## Calculated Fermi velocity, volume per atom and formation energy for crystals that contain indium

Below you'll find the Fermi velocity, volume per atom and formation energy of 8 crystals that contain indium. Everything was calculated in VASP at the SCAN level. The mean atomic mass follows directly from the chemical formula, so no calculation was needed for it.

```
crystal,structure,mean atomic mass (u),mean Fermi velocity (×10⁵ m/s),volume per atom (Å³),formation energy (eV/atom)
Al2In,CdI2 type,56.3,13.69,19.442,0.1356
Li2LaIn,Heusler,66.9,4.11,22.272,-0.4387
GaInSe2,P4/mmm,85.6,8.56,22.961,-0.3944
In2Si,antifluorite,85.9,9.05,24.986,0.2622
InNiSb,half-Heusler,98.4,7.60,19.720,-0.2094
InTe,rock salt,121.2,10.04,30.031,-0.3289
InNiBi,half-Heusler,127.5,7.72,21.367,-0.0312
InPt3,Cu3Au type,175.0,4.14,15.674,-0.4299
```

The highest formation energy in the table belongs to In2Si, at 0.2622 eV/atom, and the lowest to Li2LaIn, at −0.4387 eV/atom. Roughly speaking, crystals with a higher Fermi velocity tend to have a higher formation energy too. It doesn't hold for GaInSe2 compared with InNiSb. Its Fermi velocity is higher (8.56 ×10⁵ m/s against 7.60 ×10⁵ m/s), yet its formation energy, at −0.3944 eV/atom, is lower than that of InNiSb, at −0.2094 eV/atom. There's a further exception with InNiBi and InTe. The Fermi velocity of InTe (10.04 ×10⁵ m/s) is higher than that of InNiBi (7.72 ×10⁵ m/s), and yet the formation energy of InTe, −0.3289 eV/atom, is lower than that of InNiBi, −0.0312 eV/atom.